**Computed minimum direct gap, density and lattice parameter a for crystals with the wurtzite structure**

The table lists the minimum direct gap, density and lattice parameter a of 13 crystals with the wurtzite structure, which we calculate with r2SCAN+D4 in VASP. Unlike the other columns, the mean atomic mass comes directly from the formula rather than from the calculations.

```
crystal  mean atomic mass (u)  minimum direct gap (eV)  density (g/cm³)   a (Å)
GaN                      41.9                     2.37             6.14  3.1787
GaSb                     95.7                     0.43             5.59  4.3027
InAs                     94.9                     0.19             5.59  4.2958
GaAs                     72.3                     1.03             5.34  3.9781
CdS                      72.2                     1.65             4.76  4.1517
InP                      72.9                     1.17             4.75  4.1538
AlSb                     74.4                     1.41             4.22  4.3429
GaP                      50.3                     1.76             4.18  3.8273
MgTe                     76.0                     3.21             3.78  4.5559
AlAs                     51.0                     2.33             3.74  3.9915
AlN                      20.5                     5.00             3.30  3.0977
SiC                      20.0                     4.50             3.25  3.0670
LiCl                     21.2                     6.72             1.74  3.8791
```

The data show a broad trend in which the mean atomic mass is higher where the lattice parameter a is larger. The tendency does not hold for AlSb and InAs. With a lattice parameter a of 4.3429 Å, AlSb exceeds InAs (4.2958 Å) in this respect, but its mean atomic mass of 74.4 u is lower than that of InAs, which is 94.9 u. Of all crystals listed, MgTe shows the largest lattice parameter a, at 4.5559 Å, while SiC shows the smallest, at 3.0670 Å.